The following values of defect formation energy, maximum shift of a host atom and density of states near the Fermi level were calculated for 11 point defects in crystals that contain copper with PBEsol, using VASP 6.6.1.

```json
[
  {"crystal": "Ta2AlCu", "crystal structure": "Pmmm", "defect": "O interstitial, cell of 33 atoms", "defect formation energy (eV)": -1.987, "max. shift of a host atom (Å)": 0.379, "DOS within 0.4 eV of the Fermi level (states/eV per atom)": 0.51},
  {"crystal": "MgCu2", "crystal structure": "cubic Laves", "defect": "O interstitial, cell of 25 atoms", "defect formation energy (eV)": -1.926, "max. shift of a host atom (Å)": 0.216, "DOS within 0.4 eV of the Fermi level (states/eV per atom)": 0.34},
  {"crystal": "Al7Cu", "crystal structure": "C2/m", "defect": "Cu-on-Al antisite (site 3 of 4), cell of 32 atoms", "defect formation energy (eV)": -0.176, "max. shift of a host atom (Å)": 0.085, "DOS within 0.4 eV of the Fermi level (states/eV per atom)": 0.37},
  {"crystal": "MnAlCu2", "crystal structure": "Heusler", "defect": "Cu-on-Mn antisite, cell of 32 atoms", "defect formation energy (eV)": -0.006, "max. shift of a host atom (Å)": 0.010, "DOS within 0.4 eV of the Fermi level (states/eV per atom)": 0.40},
  {"crystal": "Ta2Cu3Ag", "crystal structure": "P3m1", "defect": "Ag-on-Ta antisite (next to 6 Cu and 6 Ta), cell of 24 atoms", "defect formation energy (eV)": 0.523, "max. shift of a host atom (Å)": 0.070, "DOS within 0.4 eV of the Fermi level (states/eV per atom)": 0.55},
  {"crystal": "AlGaCu", "crystal structure": "half-Heusler", "defect": "Cu-on-Ga antisite, cell of 24 atoms", "defect formation energy (eV)": 0.540, "max. shift of a host atom (Å)": 0.076, "DOS within 0.4 eV of the Fermi level (states/eV per atom)": 0.29},
  {"crystal": "Na2TiCuS4", "crystal structure": "P-6m2", "defect": "Cu vacancy, cell of 31 atoms", "defect formation energy (eV)": 0.702, "max. shift of a host atom (Å)": 0.178, "DOS within 0.4 eV of the Fermi level (states/eV per atom)": 0.61},
  {"crystal": "Al2CuRu", "crystal structure": "Amm2", "defect": "Cu-on-Al antisite (next to 6 Cu and 2 Ru), cell of 24 atoms", "defect formation energy (eV)": 0.883, "max. shift of a host atom (Å)": 0.069, "DOS within 0.4 eV of the Fermi level (states/eV per atom)": 0.36},
  {"crystal": "La2CuPdSb4", "crystal structure": "P-4m2", "defect": "La-on-Pd antisite, cell of 32 atoms", "defect formation energy (eV)": 1.365, "max. shift of a host atom (Å)": 0.705, "DOS within 0.4 eV of the Fermi level (states/eV per atom)": 0.41},
  {"crystal": "CaCuO2", "crystal structure": "P4/mmm", "defect": "O vacancy, cell of 31 atoms", "defect formation energy (eV)": 2.481, "max. shift of a host atom (Å)": 0.134, "DOS within 0.4 eV of the Fermi level (states/eV per atom)": 0.17},
  {"crystal": "Ba2LaTaCu2O8", "crystal structure": "P4/mmm", "defect": "H interstitial, cell of 29 atoms", "defect formation energy (eV)": 2.817, "max. shift of a host atom (Å)": 0.143, "DOS within 0.4 eV of the Fermi level (states/eV per atom)": 0.17}
]
```

The La-on-Pd antisite in La2CuPdSb4 shows the largest maximum shift of a host atom, 0.705 Å, while the Cu-on-Mn antisite in MnAlCu2 shows the smallest maximum shift of a host atom, 0.010 Å. The maximum shift of a host atom and the density of states near the Fermi level show no clear relation in this table. The Ag-on-Ta antisite in Ta2Cu3Ag and the Cu-on-Al antisite in Al2CuRu have nearly the same maximum shift of a host atom (0.070 Å and 0.069 Å), but their density of states near the Fermi level differs clearly: 0.55 states/eV per atom against 0.36 states/eV per atom. Defect energies are for neutral defects, with atoms exchanged with the pure elements.